### The density, volume per atom, Fermi velocity and density of states near the Fermi level of some crystals that contain silver

For 11 crystals that contain silver, we worked out the density, volume per atom, Fermi velocity and density of states near the Fermi level. The method was PBE, and the program was VASP 6.6.1. The table shows the values.

```
crystal             density (g/cm³)  volume per atom (Å³)  mean Fermi velocity (×10⁵ m/s)  DOS within 0.2 eV of the Fermi level (states/eV per atom)
Ag2Au (CdI2 type)            12.809                  17.8                          12.841                                                      0.276
NaAg (Fd-3m)                  4.978                  21.8                           9.091                                                      0.301
MnAg2Sn (Heusler)             8.603                  18.8                           7.026                                                      0.341
CoAgAu2 (Pmm2)               14.155                  16.4                           2.923                                                      0.976
TiAl2Ag (P3m1)                5.180                  16.8                           2.314                                                      0.946
NiAgIr2 (P4mm)               15.873                  14.4                           2.875                                                      1.090
AgSe (zinc blende)            5.846                  26.5                           4.781                                                      0.943
CuAgSn2 (P-3m1)               7.843                  21.6                          10.235                                                      0.361
CoCu2Ag (C2/m)                9.178                  13.3                           2.980                                                      0.864
AgPd (P3m1)                  10.820                  16.4                           4.252                                                      0.744
AgTe2Se (I4/mmm)              6.953                  26.4                           8.963                                                      0.387
```

In the table, the Fermi velocity ranges from 2.314 ×10⁵ m/s for TiAl2Ag to 12.841 ×10⁵ m/s for Ag2Au. So Ag2Au has the highest Fermi velocity and TiAl2Ag the lowest Fermi velocity. In most cases, a higher Fermi velocity goes with a lower density of states near the Fermi level. There may be exceptions. The trend does not hold for CoAgAu2 and TiAl2Ag. CoAgAu2 has a Fermi velocity of 2.923 ×10⁵ m/s and TiAl2Ag one of 2.314 ×10⁵ m/s. Still, the density of states near the Fermi level of CoAgAu2 is higher: 0.976 states/eV per atom against 0.946 states/eV per atom.

Volumes from PBE are usually a bit larger than measured. This makes the densities slightly too low.